**Crystals that contain sulfur: maximum zone-centre phonon frequency without LO shift, band gap and volume per atom**

For 10 crystals that contain sulfur, we collect here the maximum zone-centre phonon frequency without LO shift, band gap and volume per atom as obtained from AM05 calculations carried out in SIESTA.

```
crystal            max. phonon at Γ, no LO shift (cm⁻¹)  band gap (eV)  volume per atom (Å³)
Mg3HgSe2S2 (Cmm2)                                326.97           1.72                 25.36
CdS (zinc blende)                                234.13           1.26                 25.32
Ga2CS (R3m)                                      626.17           0.86                 16.15
Sc2GaInS6 (P-3m1)                                425.02           0.49                 22.26
PbS (rock salt)                                   82.97           0.42                 26.40
Pb3SeS2 (P-3m1)                                  227.56           0.42                 27.33
ZrSiS (P4/nmm)                                   377.60           0.00                 16.61
PbS (NiAs type)                                  239.81           0.00                 26.67
Ta2SbPS2 (Cm)                                    393.11           0.00                 18.62
Li2CS3 (P6_3/mcm)                                901.53           0.00                 16.13
```

Within this table, the band gap and the volume per atom show no clear relation to each other.